**Films that contain selenium: band gap, mean nearest-neighbour distance and ionisation energy**

For 11 films that contain selenium, the band gap, mean nearest-neighbour distance and ionisation energy were calculated in the unnamed code with PBE. The results are tabulated here.

```json
[
  {"crystal": "Cd5Te4Se(010)", "crystal structure": "R3m", "film": "4.6 Å", "band gap (eV)": 1.917, "mean nearest-neighbour distance (Å)": 2.7314, "ionisation energy (eV)": 5.5},
  {"crystal": "Li3PSe2S2(100)", "crystal structure": "P-42_1m", "film": "15.4 Å", "band gap (eV)": 1.857, "mean nearest-neighbour distance (Å)": 2.2710, "ionisation energy (eV)": 5.9},
  {"crystal": "Mg3HgSeS3(11-20)", "crystal structure": "P3m1", "film": "10.3 Å", "band gap (eV)": 1.833, "mean nearest-neighbour distance (Å)": 2.4525, "ionisation energy (eV)": 5.9},
  {"crystal": "Zn2Hg2TeSe2S(11-20)", "crystal structure": "R3m", "film": "4.3 Å", "band gap (eV)": 1.668, "mean nearest-neighbour distance (Å)": 2.4481, "ionisation energy (eV)": 5.6},
  {"crystal": "Cd3Hg2Se2S3(11-20)", "crystal structure": "R3m", "film": "4.3 Å", "band gap (eV)": 1.599, "mean nearest-neighbour distance (Å)": 2.5131, "ionisation energy (eV)": 5.7},
  {"crystal": "Rb2Se(110)", "crystal structure": "antifluorite", "film": "23.0 Å", "band gap (eV)": 1.534, "mean nearest-neighbour distance (Å)": 3.4690, "ionisation energy (eV)": 3.4},
  {"crystal": "AlCuSe2(110)", "crystal structure": "I-42d", "film": "10.0 Å", "band gap (eV)": 1.222, "mean nearest-neighbour distance (Å)": 2.3838, "ionisation energy (eV)": 5.3},
  {"crystal": "SnPbSeS(11-20)", "crystal structure": "R3m", "film": "8.5 Å", "band gap (eV)": 1.085, "mean nearest-neighbour distance (Å)": 2.7199, "ionisation energy (eV)": 4.5},
  {"crystal": "Sr3Ca3Ti6Se4O14(100)", "crystal structure": "–", "film": "8 Å, Se at the surface", "band gap (eV)": 0.939, "mean nearest-neighbour distance (Å)": 2.0962, "ionisation energy (eV)": 6.7},
  {"crystal": "Zn2Cd2Hg2Te3Se3(010)", "crystal structure": "–", "film": "9 Å, Se at the surface", "band gap (eV)": 0.816, "mean nearest-neighbour distance (Å)": 2.6251, "ionisation energy (eV)": 5.4},
  {"crystal": "InAgSe2(110)", "crystal structure": "I-42d", "film": "13.1 Å", "band gap (eV)": 0.753, "mean nearest-neighbour distance (Å)": 2.6100, "ionisation energy (eV)": 5.5}
]
```

Where the ionisation energy is higher, the mean nearest-neighbour distance is usually smaller. One case against the trend: for Cd3Hg2Se2S3(11-20) the ionisation energy is 5.7 eV and the mean nearest-neighbour distance is 2.5131 Å, for AlCuSe2(110) the ionisation energy is 5.3 eV and the mean nearest-neighbour distance is 2.3838 Å. The higher ionisation energy here comes with the larger mean nearest-neighbour distance.